The table collects the calculated maximum gap near the Fermi level and substitution energy of 11 niobium-doped crystals, obtained with PBEsol as implemented in Quantum ESPRESSO.

```json
[
  {"crystal": "LaAlO3", "crystal structure": "R-3c", "defect": "Nb-doped, cell of 40 atoms", "max. gap near the Fermi level (eV)": 2.9, "substitution energy (eV)": 6.6},
  {"crystal": "ZrHf3O8", "crystal structure": "Amm2", "defect": "Nb-doped, cell of 24 atoms", "max. gap near the Fermi level (eV)": 3.4, "substitution energy (eV)": 3.7},
  {"crystal": "ZrHfSiGeO8", "crystal structure": "I-4", "defect": "Nb-doped, cell of 48 atoms", "max. gap near the Fermi level (eV)": 3.1, "substitution energy (eV)": 3.5},
  {"crystal": "Zr3HfO8", "crystal structure": "P-4m2", "defect": "Nb-doped, cell of 48 atoms", "max. gap near the Fermi level (eV)": 3.4, "substitution energy (eV)": 3.4},
  {"crystal": "ZrO2", "crystal structure": "Pca2_1", "defect": "Nb-doped, cell of 24 atoms", "max. gap near the Fermi level (eV)": 3.2, "substitution energy (eV)": 3.3},
  {"crystal": "Zr3TiO8", "crystal structure": "I-42m", "defect": "Nb-doped, cell of 48 atoms", "max. gap near the Fermi level (eV)": 2.9, "substitution energy (eV)": 3.3},
  {"crystal": "ZrTiPb2O6", "crystal structure": "P4mm", "defect": "Nb-doped, cell of 40 atoms", "max. gap near the Fermi level (eV)": 2.1, "substitution energy (eV)": 2.1},
  {"crystal": "SrTiO3", "crystal structure": "I4/mcm", "defect": "Nb-doped, cell of 40 atoms", "max. gap near the Fermi level (eV)": 2.0, "substitution energy (eV)": 1.2},
  {"crystal": "Ta2O5", "crystal structure": "Cmmm", "defect": "Nb-doped, cell of 28 atoms", "max. gap near the Fermi level (eV)": 2.0, "substitution energy (eV)": 0.6},
  {"crystal": "TiWO5", "crystal structure": "Cc", "defect": "Nb-doped, cell of 28 atoms", "max. gap near the Fermi level (eV)": 2.0, "substitution energy (eV)": 0.0},
  {"crystal": "SiGeSnN4", "crystal structure": "Cc", "defect": "Nb-doped, cell of 28 atoms", "max. gap near the Fermi level (eV)": 1.6, "substitution energy (eV)": -1.6}
]
```

The substitution energy is highest for Nb-doped LaAlO3 (6.6 eV) and lowest for Nb-doped SiGeSnN4 (-1.6 eV). A broad positive relation between maximum gap near the Fermi level and substitution energy is seen: the crystals with a larger maximum gap near the Fermi level mostly show a higher substitution energy. Counter to the trend, Nb-doped Zr3HfO8 shows a substitution energy of 3.4 eV, which is lower than the 6.6 eV found for Nb-doped LaAlO3, even though Nb-doped Zr3HfO8 has the larger maximum gap near the Fermi level (3.4 eV against 2.9 eV).

The defects are treated as neutral, and their energies refer to atoms exchanged with the pure elements.